### Computed electron affinity and band gap for films with (110) faces

This table collects LDA results for the electron affinity and band gap of 10 films with (110) faces. I performed the calculations with GPAW. All structures were relaxed with PBEsol prior to the calculations reported here.

| crystal | crystal structure | film | electron affinity (eV) | band gap (eV) |
|---|---|---|---|---|
| AlCuSe2(110) | I-42d | 3.9 Å | 3.66 | 2.399 |
| Hf3Sn3Te2S10(110) | – | 8 Å, Te at the surface | 5.55 | 0.258 |
| Hf3Sn3S10O2(110) | – | 8 Å, O at the surface | 5.41 | 0.694 |
| SiGeO4(110) | I4_1md | 6.5 Å | 5.85 | 2.927 |
| Pb2SeS(110) | P4/mmm | 9.0 Å | 3.89 | 0.588 |
| Hg2SeS(110) | Pmc2_1 | 11.0 Å | 5.21 | 0.401 |
| Hf3Sn3Se2S10(110) | – | 8 Å, Se at the surface | 5.57 | 0.663 |
| Ga2BiSb(110) | – | 9 Å, Sb at the surface | 4.38 | 0.243 |
| CsTlICl(110) | P4mm | 6.8 Å | 1.96 | 3.167 |
| In5Sb2As3(110) | – | 11 Å, Sb at the surface | 4.37 | 0.305 |

CsTlICl(110) shows the largest band gap in the table, 3.167 eV, while Ga2BiSb(110) shows the smallest, 0.243 eV. In these data, knowing the electron affinity of a crystal says little about its band gap.